Computed maximum atomic spin moment and maximum gap near the Fermi level for point defects in crystals that contain tin

Below are calculated maximum atomic spin moment and maximum gap near the Fermi level for 7 point defects in crystals that contain tin. The values come from vdW-DF-cx calculations run in SIESTA 5.4.2. The structures used here come from an earlier relaxation with PBEsol.

| crystal | crystal structure | defect | max. spin moment of an atom (μB) | max. gap near the Fermi level (eV) |
|---|---|---|---|---|
| Ge2SnN4 | Imma | 6.25% C | 0.344 | 0.3 |
| Ge3Sn3N8 | R3 | C-doped, cell of 28 atoms | 0.543 | 0.4 |
| KLiSnN2 | P-4m2 | Ga-doped, cell of 30 atoms | 0.151 | 0.6 |
| SiGeSnN4 | Pm | 6.25% C | 0.568 | 0.7 |
| SnSiO4 | Cmmm | B-doped, cell of 24 atoms | 0.330 | 1.6 |
| MgCdSn2O6 | R3 | V-doped, cell of 40 atoms | 0.837 | 1.9 |
| RbSn2P3O12 | R-3 | In-doped, cell of 36 atoms | 0.066 | 3.3 |

Maximum gap near the Fermi level and maximum atomic spin moment show no consistent trend with respect to each other here. Of all entries, the maximum atomic spin moment is largest for V-doped MgCdSn2O6, at 0.837 μB, and smallest for In-doped RbSn2P3O12, at 0.066 μB.